The table below gives the electron affinity and mean nearest-neighbour distance of 20 films with (110) faces that contain oxygen, which I calculated with r2SCAN in the unnamed code.

```
crystal         crystal structure                    film  electron affinity (eV)  mean nearest-neighbour distance (Å)
WSiO4(110)                 I4_1md                   6.5 Å                    4.33                                1.706
Sr2HfSiO6(110)              Fm-3m                   8.2 Å                    3.70                                1.953
ZrTiO4(110)                  C2/m                   3.7 Å                    3.41                                1.857
ThSiO4(110)                     –  13 Å, O at the surface                    2.49                                1.754
ZnMoO4(110)                  P2/c                   3.6 Å                    4.25                                1.786
Si2N2O(110)                Cmc2_1                  14.1 Å                    2.59                                1.652
ZnCdO2(110)                P4/mmm                   4.5 Å                    4.32                                2.135
ZnO(110)                 P4_2/mnm                   5.9 Å                    4.61                                1.868
IrO2(110)                    Pa-3                   3.4 Å                    5.02                                1.893
MoO2(110)                fluorite                   8.7 Å                    3.41                                2.063
Ti3Pb2O8(110)                C2/m                  16.0 Å                    3.08                                1.958
SnO2(110)                    Pbcn                   3.7 Å                    5.72                                1.970
TiO2(110)                  rutile                  16.2 Å                    5.58                                1.891
Mn2As2O7(110)                C2/m                  15.7 Å                    4.19                                1.760
WSnO4(110)                 I4_1md                   9.5 Å                    4.21                                1.861
MgVO3(110)                   Cmcm                   4.7 Å                    3.15                                1.735
ZrO2(110)                  P2_1/c                  10.9 Å                    1.87                                2.044
GeO2(110)                  rutile                  15.7 Å                    5.95                                1.851
ScTaO4(110)                  P2/c                  11.0 Å                    2.93                                1.908
Ag2O3(110)                   Fdd2                  12.1 Å                    6.13                                1.984
```

I find the largest value of mean nearest-neighbour distance for ZnCdO2(110), 2.135 Å, and the smallest for Si2N2O(110), 1.652 Å. I see no clear relation between mean nearest-neighbour distance and electron affinity in this table.